Mean nearest-neighbour distance, formation energy and density of crystals that contain silver

For 13 crystals that contain silver, the mean nearest-neighbour distance, formation energy and density were calculated with PET-MAD-S 1.6 using UPET. The results are given in the table.

```
crystal             mean nearest-neighbour distance (Å)  formation energy (eV/atom)  density (g/cm³)
K4AgAuSbAs (Cm)                                   3.000                       -0.57              4.3
Mg2Ag4GeSnSe8 (C2)                                2.524                       -0.57              5.1
Cs4LiAgBi2 (Amm2)                                 3.355                       -0.49              5.0
AgBiSe2 (R-3m)                                    2.899                       -0.32              7.9
ScCdAg2 (Heusler)                                 2.911                       -0.25              8.2
LiCdAg2 (Heusler)                                 2.831                       -0.16              8.0
CuAgPdSn (Pmn2_1)                                 2.773                       -0.12             10.2
Mg3Ag (P6_3/mmc)                                  2.989                       -0.10              3.8
AlCu2Ag (Imm2)                                    2.619                       -0.07              8.0
AlCu2Ag (P3m1)                                    2.519                       -0.06              8.0
In5Ag4Sn3 (Cm)                                    2.929                        0.01              8.2
Ag2AuSn (F-43m)                                   2.911                        0.03             11.6
CuAg2Sn (Pm)                                      2.795                        0.08              9.5
```

The highest density in the table is found for Ag2AuSn, with 11.6 g/cm³. The lowest density is that of Mg3Ag, with 3.8 g/cm³. For most pairs of crystals in the table, the one with the higher formation energy also has the higher density. Mg3Ag and AgBiSe2 do not follow this trend. Mg3Ag has the higher formation energy (-0.10 eV/atom against -0.32 eV/atom), but its density is lower (3.8 g/cm³ against 7.9 g/cm³). A mean density of 8.9 g/cm³ is found for the 5 crystals that contain tin, and one of 6.7 g/cm³ for the rest.